This table gives calculated values of the work function and mean nearest-neighbour distance for 9 films that contain boron. All values come from LDA calculations run in VASP 6.6.1.

<table>
<tr><th>crystal</th><th>crystal structure</th><th>film</th><th>work function (eV)</th><th>mean nearest-neighbour distance (Å)</th></tr>
<tr><td>B2PN(11-20)</td><td>R3m</td><td>4.3 Å</td><td>5.71</td><td>1.60</td></tr>
<tr><td>LuNi2B2C(100)</td><td>I4/mmm</td><td>3.4 Å</td><td>4.84</td><td>1.78</td></tr>
<tr><td>YB4(100)</td><td>P4/mbm</td><td>3.5 Å</td><td>3.81</td><td>1.80</td></tr>
<tr><td>MgB2(11-20)</td><td>P6/mmm</td><td>6.1 Å</td><td>4.59</td><td>1.88</td></tr>
<tr><td>GaBP2(11-20)</td><td>R3m</td><td>5.2 Å</td><td>5.29</td><td>1.99</td></tr>
<tr><td>Fe3NiB2(110)</td><td>Fmm2</td><td>7.0 Å</td><td>4.92</td><td>2.01</td></tr>
<tr><td>B3SbAs2(100)</td><td>Imm2</td><td>5.2 Å</td><td>5.55</td><td>2.06</td></tr>
<tr><td>AlRe2B2(110)</td><td>Cmmm</td><td>11.7 Å</td><td>5.12</td><td>2.08</td></tr>
<tr><td>Hf3BC2(110)</td><td>–</td><td>10 Å, B at the surface</td><td>4.37</td><td>2.23</td></tr>
</table>

With 2.23 Å, the mean nearest-neighbour distance of Hf3BC2(110) is the largest in this table. The mean nearest-neighbour distance of B2PN(11-20), 1.60 Å, is the smallest. In this table, the work function and the mean nearest-neighbour distance show no clear relation.